## Calculated product of resistivity and mean free path and c-axis Drude plasma energy of crystals of two elements

The table lists the calculated product of resistivity and mean free path and c-axis Drude plasma energy of 14 crystals of two elements. All values were obtained with LDA (VWN) in FLEUR. The crystal structures were relaxed beforehand with PBEsol.

| crystal | structure | resistivity × mean free path (×10⁻¹⁶ Ω m²) | c-axis Drude plasma energy (eV) |
|---|---|---|---|
| WC | WC type | 24.0 | 3.285 |
| MoC | WC type | 16.0 | 3.964 |
| TiH2 | I4/mmm | 14.8 | 3.303 |
| MoSb | WC type | 14.3 | 4.724 |
| MoP | WC type | 10.9 | 6.130 |
| LiMg | P4/mmm | 9.8 | 7.016 |
| CuPt | WC type | 8.0 | 5.209 |
| NiCu | P4/mmm | 6.6 | 5.336 |
| CuIr | WC type | 6.4 | 4.376 |
| NiMo | P4/mmm | 5.3 | 5.981 |
| PdIr | P4/mmm | 4.8 | 7.573 |
| CuIr | P4/mmm | 4.4 | 6.249 |
| PtIr | R-3m | 4.1 | 8.878 |
| PtIr | P4/mmm | 3.9 | 9.084 |

Of all entries, PtIr (P4/mmm) has the highest c-axis Drude plasma energy (9.084 eV) and WC the lowest c-axis Drude plasma energy (3.285 eV). As a tendency, the crystals with the larger products of resistivity and mean free path have the lower c-axis Drude plasma energies.

The tendency does not hold for MoP compared with CuIr (WC type). Although the product of resistivity and mean free path of MoP is larger, at 10.9 ×10⁻¹⁶ Ω m² against 6.4 ×10⁻¹⁶ Ω m², its c-axis Drude plasma energy of 6.130 eV is higher than the 4.376 eV of CuIr (WC type). A further exception concerns LiMg and NiMo: LiMg has the larger product of resistivity and mean free path (9.8 ×10⁻¹⁶ Ω m² against 5.3 ×10⁻¹⁶ Ω m²), yet its c-axis Drude plasma energy is higher (7.016 eV against 5.981 eV). The 3 crystals that contain platinum have a mean c-axis Drude plasma energy of 7.724 eV, the others a mean of 5.267 eV.